## Point defects in crystals that contain nitrogen: change in volume per atom and maximum atomic spin moment

This table gives 9 point defects in crystals that contain nitrogen and their change in volume per atom and maximum atomic spin moment. All values come from r2SCAN calculations run in VASP 6.6.1.

```json
[
  {"crystal": "SiGe3Sn2N8", "crystal structure": "Pm", "defect": "Bi-doped, cell of 28 atoms", "change in volume (%)": 1.7, "max. spin moment of an atom (μB)": 0.2},
  {"crystal": "HfN", "crystal structure": "rock salt", "defect": "Mn-doped, cell of 32 atoms", "change in volume (%)": -0.3, "max. spin moment of an atom (μB)": 4.2},
  {"crystal": "KNO3", "crystal structure": "R3m", "defect": "Ba-doped, cell of 35 atoms", "change in volume (%)": 0.7, "max. spin moment of an atom (μB)": 0.1},
  {"crystal": "Al2InN3", "crystal structure": "Cmc2_1", "defect": "Hg-doped, cell of 36 atoms", "change in volume (%)": 0.7, "max. spin moment of an atom (μB)": 0.4},
  {"crystal": "SiGeN2O", "crystal structure": "P2_1", "defect": "16.7% As", "change in volume (%)": 2.9, "max. spin moment of an atom (μB)": 0.4},
  {"crystal": "GaN", "crystal structure": "wurtzite", "defect": "Na-doped, cell of 36 atoms", "change in volume (%)": 2.0, "max. spin moment of an atom (μB)": 0.3},
  {"crystal": "Ti3CrN4", "crystal structure": "Pm-3m", "defect": "12.5% Cl", "change in volume (%)": 8.9, "max. spin moment of an atom (μB)": 3.0},
  {"crystal": "YInN2", "crystal structure": "Cmmm", "defect": "6.25% C", "change in volume (%)": 0.8, "max. spin moment of an atom (μB)": 0.3},
  {"crystal": "AlN", "crystal structure": "wurtzite", "defect": "Cd-doped, cell of 72 atoms", "change in volume (%)": 1.4, "max. spin moment of an atom (μB)": 0.2}
]
```

No clear link between the maximum atomic spin moment and the change in volume per atom appears in these data. The change in volume per atom ranges from −0.3 % for Mn-doped HfN to 8.9 % for Ti3CrN4 with 12.5% Cl.